### Crystals of space group P4/mmm: maximum zone-centre phonon frequency without LO shift, birefringence, electronic permittivity and elastic constant C11 from calculation

The table below lists the maximum zone-centre phonon frequency without LO shift, birefringence, electronic permittivity and elastic constant C11 of 9 crystals of space group P4/mmm, all calculated with PBE in VASP 6.6.1.

| crystal | max. phonon at Γ, no LO shift (cm⁻¹) | birefringence, extraordinary less ordinary index | electronic relative permittivity | C11 (GPa) |
|---|---|---|---|---|
| HfAl2PbO6 | 830 | -0.17 | 6.27 | 331.8 |
| LaGa2BiO6 | 660 | -0.06 | 6.61 | 286.5 |
| Yb2SO | 309 | -0.03 | 4.84 | 153.8 |
| KLaZr2O6 | 733 | -0.03 | 4.74 | 286.6 |
| CaPbF4 | 352 | -0.02 | 2.80 | 104.2 |
| NaLiCl2 | 231 | 0.00 | 2.67 | 49.2 |
| BaCaHf2O6 | 788 | 0.00 | 4.53 | 328.4 |
| Cs2IBr | 73 | 0.01 | 3.07 | 23.9 |
| CdPbF4 | 352 | 0.01 | 3.16 | 107.9 |

Of all entries, Cs2IBr has the lowest maximum zone-centre phonon frequency without LO shift at 73 cm⁻¹, whereas HfAl2PbO6 reaches 830 cm⁻¹, the highest maximum zone-centre phonon frequency without LO shift listed. Crystals with a higher elastic constant C11 tend to have a higher maximum zone-centre phonon frequency without LO shift as well. An exception is Yb2SO: its elastic constant C11 (153.8 GPa) is higher than that of CaPbF4 (104.2 GPa), yet its maximum zone-centre phonon frequency without LO shift, 309 cm⁻¹, is lower than that of CaPbF4 (352 cm⁻¹). Splitting the table into the 5 crystals that contain oxygen and the rest gives mean values of maximum zone-centre phonon frequency without LO shift of 664 cm⁻¹ and 252 cm⁻¹, respectively.